The volume per atom and elastic constant C12 shown here for 7 crystals of space group F-43m come from LDA calculations run in GPAW 26.7.0.

```
crystal,volume per atom (Å³),C12 (GPa)
TaRuW2,15.23,224.7
Fe2CoGe,10.84,224.2
TaRuWMo,15.09,214.9
TiTaRuW,14.90,184.2
TaNbRuW,15.46,171.9
LiZnPtSn,15.14,112.6
Li2GaAu,14.09,70.3
```

TaRuW2 comes out on top for elastic constant C12 with 224.7 GPa, while Li2GaAu sits at the bottom with 70.3 GPa. Sorting by elastic constant C12 doesn't bring the volume per atom into any clear order here. TaRuW2 and Fe2CoGe have nearly the same elastic constant C12 (224.7 GPa and 224.2 GPa), but clearly different values of volume per atom: 15.23 Å³ and 10.84 Å³. For the 4 crystals that contain tantalum, the mean elastic constant C12 comes to 198.9 GPa. The remaining crystals average 135.7 GPa.